# Calculated formation energy, volume per atom and density of crystals that contain oxygen

Below are the formation energy, volume per atom and density of 14 crystals that contain oxygen, obtained from SevenNet-0 calculations in SevenNet.

```
crystal    structure  formation energy (eV/atom)  volume per atom (Å³)  density (g/cm³)
Hf2TiO6        P-3m1                       -3.29                  10.4             8.88
SrCaPt3O8        R3m                       -1.35                  14.2             7.57
Lu2Ti2O7       Fd-3m                       -3.39                  11.5             7.32
SrCaPb2O6     P4/mmm                       -1.57                  15.5             6.83
Ba2TiSnO6       P4mm                       -2.69                  14.1             6.34
LaNbSn2O6        R-3                       -2.22                  15.9             5.89
Li6Hf2O7        C2/c                       -2.67                  10.5             5.39
In2SiO5         Pnma                       -2.03                  13.9             5.04
TiGeO4          Cmmm                       -2.36                  10.3             4.98
Si3GeO8         C2/m                       -2.38                   8.4             4.68
Si3GeO8         Pmmm                       -2.37                   8.5             4.66
Li2MgGeO4       C2/m                       -2.14                   9.1             3.97
Mg2Ti3O8        C2/m                       -2.97                  11.1             3.68
ZrSi3O8         Fmm2                       -2.90                  21.0             2.00
```

Knowing the formation energy of a crystal in this set says little about its volume per atom. The lowest formation energy, -3.39 eV/atom, belongs to Lu2Ti2O7, and the highest, -1.35 eV/atom, to SrCaPt3O8. A mean formation energy of -2.94 eV/atom is found for the 5 crystals that contain titanium, compared with -2.18 eV/atom for all others.